Calculated with r2SCAN+rVV10 in the unnamed code, the change in volume per atom, maximum gap near the Fermi level and distance to the site's neighbours of 9 point defects in crystals that contain oxygen are listed here.

| crystal | crystal structure | defect | change in volume (%) | max. gap near the Fermi level (eV) | mean distance to neighbours (Å) |
|---|---|---|---|---|---|
| BaSrTi2O6 | R3m | As-doped, cell of 30 atoms | 6.4 | 0.26 | 2.4317 |
| YVO4 | I4_1/a | P-doped, cell of 24 atoms | 5.6 | 0.74 | 2.1636 |
| Ta2O5 | Pmmn | 6.25% Cr | -1.0 | 1.13 | 1.8791 |
| ZnO | wurtzite | 4.17% Al | -0.1 | 1.23 | 1.7886 |
| ScTaO4 | P2/c | 12.5% Ir | -0.3 | 2.09 | 1.9705 |
| SrTiO3 | cubic perovskite | H-doped, cell of 40 atoms | 0.2 | 2.44 | 2.0104 |
| YAlO3 | Pnma | Pb-doped, cell of 40 atoms | 6.3 | 2.70 | 2.2123 |
| Y2Si2O7 | C2/m | B-doped, cell of 33 atoms | -1.7 | 4.24 | 1.4863 |
| MgAl2O4 | Cmcm | 6.25% S | 7.4 | 4.83 | 2.2087 |

A larger distance to the site's neighbours tends to go with a larger change in volume per atom, though not without exceptions. The tendency fails for As-doped BaSrTi2O6 and MgAl2O4 with 6.25% S: distance to the site's neighbours 2.4317 Å against 2.2087 Å, change in volume per atom 6.4 % against 7.4 %. The crystal with the larger distance to the site's neighbours, As-doped BaSrTi2O6, has the smaller change in volume per atom. The largest distance to the site's neighbours is that of As-doped BaSrTi2O6, at 2.4317 Å, and the smallest is that of B-doped Y2Si2O7, at 1.4863 Å.